Crystals of space group I-4 that contain nitrogen: mean nearest-neighbour distance and lattice parameter c

The following table covers 16 crystals of space group I-4 that contain nitrogen and gives their mean nearest-neighbour distance and lattice parameter c as calculated with PBEsol in GPAW.

| crystal | mean nearest-neighbour distance (Å) | c (Å) |
|---|---|---|
| ZnSi2GeN4 | 1.8602 | 8.154 |
| Zr5SiN8 | 1.9335 | 6.637 |
| Si5GeN8 | 1.7547 | 6.567 |
| Si2GeSnN4 | 1.9273 | 7.506 |
| Hf5SiN8 | 1.9380 | 6.566 |
| BNO4 | 1.3924 | 6.000 |
| Ca2TiGeN4 | 2.0176 | 7.573 |
| HfC5N8 | 1.3934 | 5.484 |
| HfSi5N8 | 1.7629 | 6.599 |
| TlGe2SbN4 | 2.0282 | 8.281 |
| SiGe5N8 | 1.8147 | 6.741 |
| MgSi2GeN4 | 1.8729 | 7.813 |
| HfSi4GeN8 | 1.7721 | 6.602 |
| AlNO4 | 1.4389 | 6.372 |
| Na2SbPN4 | 1.8929 | 7.457 |
| YTlGe2N4 | 2.0248 | 8.009 |

A larger lattice parameter c usually goes with a larger mean nearest-neighbour distance in this set. ZnSi2GeN4 and Hf5SiN8 go the other way. ZnSi2GeN4 has the larger lattice parameter c, 8.154 Å against 6.566 Å, and still its mean nearest-neighbour distance is smaller, 1.8602 Å against 1.9380 Å.

TlGe2SbN4 tops the table in lattice parameter c with 8.281 Å. HfC5N8 sits at the bottom with 5.484 Å. For the 9 crystals that contain germanium, the lattice parameter c averages 7.472 Å. The rest average 6.445 Å.